Calculations with r2SCAN in the unnamed plane-wave code provided the volume per atom and maximum atomic spin moment of the 9 crystals of space group I4/m in the table.

\begin{tabular}{lrr}
\hline
crystal & volume per atom (Å³) & max. spin moment of an atom (μB) \\
\hline
Ca2LiRuO6 & 10.983 & 0.63 \\
CuPb2TeO6 & 12.953 & 0.68 \\
Sr2MgReS6 & 21.684 & 0.76 \\
VO2 & 11.895 & 0.84 \\
TiRuPb2O6 & 12.242 & 1.11 \\
Sr2ZrRuO6 & 12.995 & 1.27 \\
Co4W & 11.561 & 1.48 \\
Sr2NiWO6 & 12.209 & 1.67 \\
TaFePb2O6 & 12.766 & 4.09 \\
\hline
\end{tabular}

No clear relation between the volume per atom and the maximum atomic spin moment is apparent in this table. A similar volume per atom does not imply a similar maximum atomic spin moment, as seen for CuPb2TeO6 (12.953 Å³, 0.68 μB) and TaFePb2O6 (12.766 Å³, 4.09 μB).

The mean volume per atom is 15.629 Å³ over the 3 entries that contain strontium and 12.067 Å³ over all other entries. With 21.684 Å³, the volume per atom of Sr2MgReS6 is the largest in the set. With 10.983 Å³, that of Ca2LiRuO6 is the smallest.